For 13 crystals of space group P3m1 that contain nitrogen we compute the lattice parameter a and effective hole mass with LAK in VASP 6.6.1. The table gives the values. Unlike the other columns, the mean atomic mass results from the formula alone.

```
crystal,a (Å),mean atomic mass (u),hole mass (mₑ)
ScAlN2,3.33,24.99,3.18
Sc2BN3,3.36,23.79,2.14
ScBN2,3.13,20.95,1.46
ZnSiN2,3.07,30.37,0.81
AlBN2,2.87,16.45,0.77
YScGaN3,3.27,40.93,0.69
Al2In3BN6,3.28,41.11,0.49
AlIn2N3,3.42,49.77,0.43
ScIn3N4,3.58,55.68,0.42
GaB2PN2,3.04,25.06,0.36
AlBAsN,3.27,31.68,0.31
AlIn3N4,3.47,53.43,0.31
In2BN3,3.32,47.08,0.29
```

The effective hole mass is largest for ScAlN2, at 3.18 mₑ, and smallest for In2BN3, at 0.29 mₑ. Crystals with a larger effective hole mass mostly have a lower mean atomic mass. A case that does not fit is the comparison of AlIn2N3 (effective hole mass 0.43 mₑ, mean atomic mass 49.77 u) with AlBAsN (effective hole mass 0.31 mₑ, mean atomic mass 31.68 u), where the larger effective hole mass is accompanied by a higher mean atomic mass. The 5 crystals that contain scandium have a mean effective hole mass of 1.58 mₑ, and the others have one of 0.47 mₑ.